**Point defects in crystals that contain molybdenum: outward shift of the neighbours, maximum shift of a host atom and defect formation energy**

All values in the table are calculated. They cover the outward shift of the neighbours, maximum shift of a host atom and defect formation energy of 16 point defects in crystals that contain molybdenum and come from PET-OMAD-S runs in UPET.

| crystal | crystal structure | defect | mean outward shift of neighbours (Å) | max. shift of a host atom (Å) | defect formation energy (eV) |
|---|---|---|---|---|---|
| W3MoN4 | P3m1 | W vacancy (site 3 of 3), cell of 31 atoms | -0.03 | 0.27 | 2.13 |
| BaMo6S8 | R-3 | Mo vacancy, cell of 29 atoms | -0.02 | 0.12 | 2.99 |
| W2MoSi6 | C222 | W vacancy, cell of 35 atoms | -0.08 | 0.11 | 2.54 |
| MoP | NiAs type | Mo vacancy, +1% biaxial strain in the (0001) plane, cell of 35 atoms | -0.08 | 0.09 | 0.29 |
| Ti2AlMo | Heusler | Ti vacancy, cell of 31 atoms | -0.05 | 0.08 | 2.91 |
| Al2Mo | P4/mmm | Mo vacancy, +0.75% biaxial strain in the (001) plane, cell of 47 atoms | -0.03 | 0.08 | 1.59 |
| WMoSi4 | C2/m | Mo vacancy, cell of 35 atoms | -0.04 | 0.06 | 3.90 |
| ZrMo2 | I4_1/amd | Zr-on-Mo antisite, −0.8% biaxial strain in the (001) plane, cell of 24 atoms | 0.04 | 0.05 | 0.56 |
| W2MoSi4Ge2 | Cm | Mo-on-Ge antisite (next to 3 Ge, 3 Mo, 2 Si and 2 W), cell of 27 atoms | -0.01 | 0.05 | 2.04 |
| AlMo3 | Pm-3n | Al-on-Mo antisite, cell of 32 atoms | 0.01 | 0.04 | 1.56 |
| NbWMoSi6 | I4mm | Nb vacancy, cell of 35 atoms | -0.03 | 0.04 | 4.49 |
| Mo3Si | Pm-3n | Mo-on-Si antisite, cell of 32 atoms | 0.03 | 0.03 | 2.62 |
| PtMo | WC type | Pt-on-Mo antisite, −1% biaxial strain in the (0001) plane, cell of 36 atoms | 0.01 | 0.03 | -0.56 |
| TiMoC | P3m1 | Mo-on-Ti antisite, cell of 27 atoms | 0.02 | 0.02 | 1.02 |
| WMoB | P3m1 | W-on-Mo antisite, cell of 27 atoms | 0.00 | 0.00 | 0.09 |
| WMo | P4/mmm | Mo-on-W antisite, +0.75% biaxial strain in the (001) plane, cell of 32 atoms | 0.00 | 0.00 | 0.01 |

On the whole, the maximum shift of a host atom is smaller where the outward shift of the neighbours is larger. The tendency does not hold for the Zr-on-Mo antisite in ZrMo2 against the W-on-Mo antisite in WMoB: the outward shift of the neighbours is larger for the Zr-on-Mo antisite in ZrMo2 (0.04 Å against 0.00 Å), whereas its maximum shift of a host atom is larger (0.05 Å against 0.00 Å). Each defect is neutral, and its energy assumes atoms are exchanged with the pure elements.